# Computed volume per atom, formation energy and density in crystals that contain antimony

For this exercise I calculated the volume per atom, formation energy and density of 11 crystals that contain antimony with r2SCAN, running VASP 6.6.1, and collected the results in the table below. The mean atomic mass column is taken from the formula, not from the calculations.

| crystal | mean atomic mass (u) | volume per atom (Å³) | formation energy (eV/atom) | density (g/cm³) |
|---|---|---|---|---|
| Na3SbO4 (I-43m) | 31.84 | 13.28 | -1.67 | 3.98 |
| Ga2SbP (Pm) | 73.05 | 24.20 | -0.32 | 5.01 |
| In5SbP2N2 (R3m) | 78.58 | 22.96 | 0.00 | 5.68 |
| MgZnGeSb2 (P-6m2) | 81.17 | 26.43 | 0.00 | 5.10 |
| ScAl2GaSb4 (P4/mmm) | 81.96 | 24.32 | -0.18 | 5.60 |
| ScGeSbTe2Se2 (I-4m2) | 93.21 | 28.05 | -0.58 | 5.52 |
| SiGe2Sb4 (P2_1/m) | 94.34 | 33.15 | 0.35 | 4.73 |
| Ag6SbPTe6 (R3m) | 111.83 | 28.76 | -0.04 | 6.46 |
| AlGaInBiSb4 (Ama2) | 113.44 | 34.16 | -0.05 | 5.51 |
| GeSnSb2Te5 (Cm) | 119.21 | 32.86 | -0.10 | 6.02 |
| AlGaBi2Sb4 (I-42m) | 125.21 | 35.95 | 0.10 | 5.78 |

The volume per atom ranges from 13.28 Å³ for Na3SbO4 up to 35.95 Å³ for AlGaBi2Sb4. Crystals with a higher mean atomic mass mostly have a larger volume per atom as well. Not every pair fits. The volume per atom of In5SbP2N2 is smaller than that of Ga2SbP (22.96 Å³ against 24.20 Å³), although the mean atomic mass of In5SbP2N2 is higher (78.58 u against 73.05 u). Calculations of this kind do not tell us whether all of these crystals can be made, and some of them exist only on paper.